## Computed band gaps in crystals that contain oxygen

For this exercise I calculated the band gaps of 8 crystals that contain oxygen with HSE06@PBE, running GPAW 26.7.0, and collected the results in the table below. The crystal structures come from an earlier relaxation with PBEsol. Only the mean atomic mass is not a calculated result here. The formula determines it.

```
crystal             band gap (eV)  mean atomic mass (u)
SiO2 (Fd-3m)                7.174                 20.03
BaZrO3 (P6_3/mmc)           5.004                 55.31
ZrGeO4 (C2/m)               5.504                 37.98
LaTaO4 (P-4m2)              3.895                 63.98
Y3NbO7 (Cmcm)               4.812                 42.87
BaZrGe2O7 (Imma)            3.891                 44.16
K2TaNbO6 (P4mm)             3.696                 44.80
Ba3Hf2SnO9 (P-3m1)          6.193                 68.78
```

No crystal in the table has a band gap above that of SiO2 (7.174 eV) or below that of K2TaNbO6 (3.696 eV). The mean atomic mass and band gap columns show no clear relation to each other.